Band gaps of crystals of space group Imm2

For 13 crystals of space group Imm2 the table gives band gaps. The numbers were calculated with PBE+D3(BJ), run in VASP. Before these calculations, the structures had been relaxed with PBE. Unlike the other columns, the mean atomic mass is fixed by the formula rather than calculated.

```
crystal    mean atomic mass (u)  band gap (eV)
Si7GeC6                      24            0.0
Zn3Sn2O5                     51            1.0
Ge2N2O                       38            2.4
Ga4InAs5                     77            0.0
In5AsP4                      77            0.2
Mg4CdTe4S                    75            1.6
AlGa2P3                      43            1.7
SiC                          20            0.4
Ga3SbAs2                     80            0.0
Mg2Zn3O5                     32            1.5
CsTlBrF2                     91            2.3
LaLuAl2O6                    46            4.5
Be4CdTe4S                    69            2.1
```

The 3 crystals that contain arsenic have a mean band gap of 0.1 eV. For the others it is 1.8 eV. Plot band gap against mean atomic mass for this set and you get a scatter without an obvious trend. With PBE+D3(BJ), calculated band gaps tend to come out smaller than the measured values.